Calculations with PBEsol, run in VASP, supplied the surface energy, mean nearest-neighbour distance and work function of the 14 films with (001) faces collected in the table below.

```
crystal           crystal structure    film  surface energy (J/m²)  mean nearest-neighbour distance (Å)  work function (eV)
PtO2(001)                      Pnnm   7.9 Å                   2.51                               1.9480               5.730
In3Ru(001)                 P4_2/mnm   3.6 Å                   1.38                               2.6805               4.135
VNiPt(001)                     C2/c   6.4 Å                   2.32                               2.5036               5.131
W2Mo(001)                      Fmmm  20.0 Å                   3.48                               2.6914               4.888
Co2PtSi6(001)                  Immm  11.4 Å                   2.00                               2.2946               4.965
NiPdSi2(001)                   P2_1   4.6 Å                   0.90                               2.3819               4.813
TaNb2CN2(001)                  Immm   4.7 Å                   2.09                               2.1318               3.685
HfPdSi(001)                    Pnma   3.8 Å                   2.43                               2.4622               3.675
Ta4InTe4Se4(001)              F-43m   5.5 Å                   0.40                               2.6098               4.513
ReTeS(001)                    F-43m   5.0 Å                   0.67                               2.4450               4.799
NiS(001)                  rock salt   9.3 Å                   0.55                               2.2404               5.198
MnO(001)                  rock salt  17.4 Å                   0.63                               2.1564               3.043
AuPd2(001)                     Cmcm   9.9 Å                   1.71                               2.7493               5.372
In(001)                       I-43d   3.9 Å                   0.59                               2.9753               4.347
```

Of all the crystals listed, W2Mo(001) has the highest surface energy, namely 3.48 J/m², and Ta4InTe4Se4(001) the lowest, namely 0.40 J/m². Comparing the surface energy with the work function reveals no obvious pattern among these crystals.